We report the maximum instantaneous d-shell moment and maximum lasting d-shell moment of 11 crystals of space group P4/mmm that contain nickel, calculated at the PBEsol+DMFT level with w2dynamics 1.1.5 on the bands of Quantum ESPRESSO 7.5. Prior to these calculations, all structures were relaxed using r2SCAN. The DMFT results are for the paramagnetic state at 600 K. The mean atomic mass is not a calculated quantity but follows directly from the chemical formula.

| crystal | mean atomic mass (u) | max. instantaneous moment of a d shell (μB) | max. lasting moment of a d shell (μB) |
|---|---|---|---|
| Al3Ni2Ag | 51.03 | 0.9 | 0.02 |
| NiPt3Si4Ge4 | 87.23 | 1.0 | 0.03 |
| InNiCu2 | 75.15 | 1.0 | 0.08 |
| TiAl2Ni | 40.13 | 1.7 | 0.25 |
| TiAl3Ni2 | 41.03 | 1.7 | 0.29 |
| NiPt | 126.89 | 1.1 | 0.32 |
| CaNiO2 | 32.69 | 1.8 | 1.76 |
| K2NiCl4 | 39.81 | 1.9 | 1.83 |
| FeNi | 57.27 | 2.6 | 2.24 |
| FeNi6Sn | 65.84 | 2.8 | 2.60 |
| Mn4Ga5Ni | 62.71 | 3.2 | 2.81 |

Mn4Ga5Ni shows the largest maximum instantaneous d-shell moment of the set (3.2 μB). At the other end lies Al3Ni2Ag, with 0.9 μB. On the whole, the data show a positive tendency, with a larger maximum instantaneous d-shell moment mostly found alongside a larger maximum lasting d-shell moment. One exception is NiPt relative to TiAl2Ni. The maximum lasting d-shell moment is 0.32 μB for NiPt and 0.25 μB for TiAl2Ni, but the maximum instantaneous d-shell moment of NiPt, 1.1 μB, is smaller than the 1.7 μB of TiAl2Ni.